On the volume per atom, Fermi velocity, band gap and formation energy of crystals that contain hydrogen

Collected below are the volume per atom, Fermi velocity, band gap and formation energy of 8 crystals that contain hydrogen, obtained from LDA calculations carried out with GPAW 26.7.0.

```
crystal    structure  volume per atom (Å³)  mean Fermi velocity (×10⁵ m/s)  band gap (eV)  formation energy (eV/atom)
CrH2        fluorite                 5.373                            3.35            0.0                       -0.13
Na2H       CdI2 type                19.262                            7.63            0.0                       -0.12
ScH2        fluorite                 8.534                            5.66            0.0                       -0.88
Hg2H       CdI2 type                16.368                           11.49            0.0                        0.32
LaH2        fluorite                14.303                            5.12            0.0                       -0.75
VH         rock salt                 7.261                            3.19            0.0                       -0.31
LuH2        fluorite                 9.857                            7.18            0.0                       -0.85
HS       zinc blende                10.019                            7.14            0.0                        0.51
```

At the upper end of the volume per atom values stands Na2H with 19.262 Å³. The lower end is held by CrH2, with 5.373 Å³. A larger volume per atom generally goes along with a higher Fermi velocity in this table. Counter to this trend, the volume per atom of LaH2 (14.303 Å³) is larger than that of LuH2 (9.857 Å³), and yet the Fermi velocity of LaH2 (5.12 ×10⁵ m/s) is lower than that of LuH2 (7.18 ×10⁵ m/s).